### On the mean nearest-neighbour distance, density of states near the Fermi level and density of crystals of space group P6_3/mmc that contain antimony

The table below lists the mean nearest-neighbour distance, density of states near the Fermi level and density of 8 crystals of space group P6_3/mmc that contain antimony, all calculated at the PBEsol level with VASP.

```
crystal  mean nearest-neighbour distance (Å)  DOS within 0.2 eV of the Fermi level (states/eV per atom)  density (g/cm³)
EuCuSb                                  2.79                                                        1.6             8.07
ScSb                                    2.86                                                        0.1             4.54
TiCuSb                                  2.67                                                        1.1             7.90
Ni3Sb                                   2.56                                                        0.8             9.94
SbTe                                    3.04                                                        0.7             5.55
EuAgSb                                  2.93                                                        1.9             8.41
CaCuSb                                  2.78                                                        0.2             5.52
NaSb                                    2.96                                                        0.7             3.37
```

In most cases, the crystal with the higher density of a given pair is also the one with the higher density of states near the Fermi level. The tendency does not hold for Ni3Sb and EuCuSb. Although the density of Ni3Sb is higher (9.94 g/cm³ as against 8.07 g/cm³), its density of states near the Fermi level of 0.8 states/eV per atom is lower than the 1.6 states/eV per atom of EuCuSb. The density ranges from 3.37 g/cm³ for NaSb to 9.94 g/cm³ for Ni3Sb.